Computed lattice parameter a, density of states near the Fermi level and Fermi velocity for a set of crystals of space group F-43m that contain molybdenum

The lattice parameter a, density of states near the Fermi level and Fermi velocity given below for 10 crystals of space group F-43m that contain molybdenum were obtained from LDA calculations performed with VASP.

```
crystal   a (Å)  DOS within 0.2 eV of the Fermi level (states/eV per atom)  mean Fermi velocity (×10⁵ m/s)
NbNiWMo   6.159                                                        1.2                            2.66
TiNiWMo   6.065                                                        1.2                            2.67
TiVIrMo   6.059                                                        0.4                            3.01
AlNiWMo   6.031                                                        0.8                            3.10
TiIrWMo   6.176                                                        0.7                            3.70
ZrTiIrMo  6.322                                                        0.8                            3.72
TiTaIrMo  6.234                                                        0.3                            4.52
TiNbMo2   6.279                                                        1.0                            5.54
NbVMo2    6.204                                                        0.7                            6.72
NbWMo2    6.304                                                        0.5                            7.28
```

ZrTiIrMo shows the largest lattice parameter a of all entries, 6.322 Å. At the other end of the range lies AlNiWMo, with 6.031 Å. In most cases, a crystal whose lattice parameter a is larger also has a Fermi velocity that is higher. NbNiWMo and AlNiWMo provide a counterexample. The lattice parameter a of NbNiWMo is larger (6.159 Å against 6.031 Å), but the Fermi velocity of NbNiWMo is lower (2.66 ×10⁵ m/s against 3.10 ×10⁵ m/s). Of the crystals listed, 3 contain nickel. Their lattice parameter a averages 6.085 Å, whereas the remaining crystals average 6.225 Å.